This table holds 7 point defects in crystals that contain phosphorus. For each one it gives the outward shift of the neighbours, defect formation energy and maximum shift of a host atom, as calculated with r2SCAN in VASP.

```
crystal,crystal structure,defect,mean outward shift of neighbours (Å),defect formation energy (eV),max. shift of a host atom (Å)
TaNb3P4,Cm,"Nb vacancy (site 1 of 3), cell of 23 atoms",-0.013,4.692,0.070
Nb2AsP,Cc,"P vacancy (site 1 of 2), cell of 31 atoms",0.029,4.678,0.052
Ga2AsP,R3m,"Ga-on-P antisite, cell of 28 atoms",0.076,2.672,0.188
CuP2,P2_1/c,"P vacancy (4-fold site), cell of 23 atoms",0.034,2.574,0.492
ZrRuP,P-62m,"P vacancy (next to 6 Ru and 3 Zr), cell of 26 atoms",-0.036,2.159,0.471
In2BAsP2,I-4m2,"In-on-As antisite, cell of 30 atoms",0.124,2.039,0.253
Al2In2P3N,P3m1,"N vacancy, cell of 31 atoms",-0.035,1.005,0.480
```

The defect formation energy ranges from 1.005 eV for the N vacancy in Al2In2P3N to 4.692 eV for the Nb vacancy in TaNb3P4. The table shows a trend. When the defect formation energy is higher, the maximum shift of a host atom is mostly smaller. Compare the P vacancy in CuP2 and the In-on-As antisite in In2BAsP2: defect formation energy 2.574 eV and 2.039 eV, maximum shift of a host atom 0.492 Å and 0.253 Å. Here the crystal with the higher defect formation energy has the larger maximum shift of a host atom, against the trend.

These are neutral defects. The energies are given for atoms exchanged with the pure elements.